Below: volume per atom and density for 19 crystals with the rock-salt structure, as calculated with LDA in ABINIT 10.8.3. Unlike the other columns, the mean atomic mass followed directly from the formula.

| crystal | volume per atom (Å³) | mean atomic mass (u) | density (g/cm³) |
|---|---|---|---|
| YS | 19.87 | 60.48 | 5.05 |
| CdO | 12.47 | 64.20 | 8.55 |
| LuN | 12.88 | 94.49 | 12.18 |
| HfN | 11.00 | 96.25 | 14.53 |
| NdN | 15.07 | 79.12 | 8.72 |
| NiO | 8.26 | 37.35 | 7.51 |
| ZrC | 12.52 | 51.62 | 6.85 |
| MnSe | 17.33 | 66.95 | 6.42 |
| LiH | 7.47 | 3.97 | 0.88 |
| LaP | 26.27 | 84.94 | 5.37 |
| MgS | 16.89 | 28.18 | 2.77 |
| GdP | 21.42 | 94.11 | 7.30 |
| CrB | 10.33 | 31.40 | 5.05 |
| PbTe | 32.47 | 167.40 | 8.56 |
| LiCl | 15.36 | 21.20 | 2.29 |
| YbSe | 22.85 | 126.01 | 9.16 |
| YbP | 20.68 | 102.01 | 8.19 |
| TbS | 21.77 | 95.50 | 7.28 |
| LaSb | 32.83 | 130.34 | 6.59 |

The volume per atom was largest for LaSb (32.83 Å³) and smallest for LiH (7.47 Å³). Crystals with a larger volume per atom mostly had a higher mean atomic mass as well. One case ran the other way: YS, with the larger volume per atom (19.87 Å³ against 11.00 Å³ for HfN), had a mean atomic mass of 60.48 u, lower than the 96.25 u of HfN. The comparison of MgS with CdO likewise gave an exception. With 16.89 Å³, MgS had the larger volume per atom (12.47 Å³ for CdO), but its mean atomic mass (28.18 u) was lower than that of CdO (64.20 u).

LDA was expected to underestimate volumes slightly, which raises the densities slightly.